Using UPET 0.3.1 with PET-OMat-S, we computed the density and lattice parameter b of 9 crystals of space group P2 that contain oxygen. The results are listed in the table.

| crystal | density (g/cm³) | b (Å) |
|---|---|---|
| ZrHf2SiO8 | 6.53 | 5.51 |
| Na6WSiO8 | 4.03 | 6.77 |
| Na6WGeO8 | 4.38 | 6.70 |
| WSiGeO6 | 4.19 | 6.48 |
| HfSi3O8 | 6.06 | 5.14 |
| Na6WPbO8 | 5.17 | 6.74 |
| LaYNb2O8 | 5.60 | 5.65 |
| Na6WSnO8 | 4.61 | 6.70 |
| ZnCdW2O8 | 7.49 | 5.94 |

Of all the crystals in the table, Na6WSiO8 had the largest lattice parameter b (6.77 Å), and HfSi3O8 had the smallest lattice parameter b (5.14 Å). I found that a higher density usually went together with a smaller lattice parameter b. An exception to this was Na6WPbO8: its density (5.17 g/cm³) was higher than that of WSiGeO6 (4.19 g/cm³), but its lattice parameter b (6.74 Å) was larger than that of WSiGeO6 (6.48 Å). For the 6 crystals that contain tungsten, the mean lattice parameter b came to 6.55 Å, compared with 5.43 Å for all the others.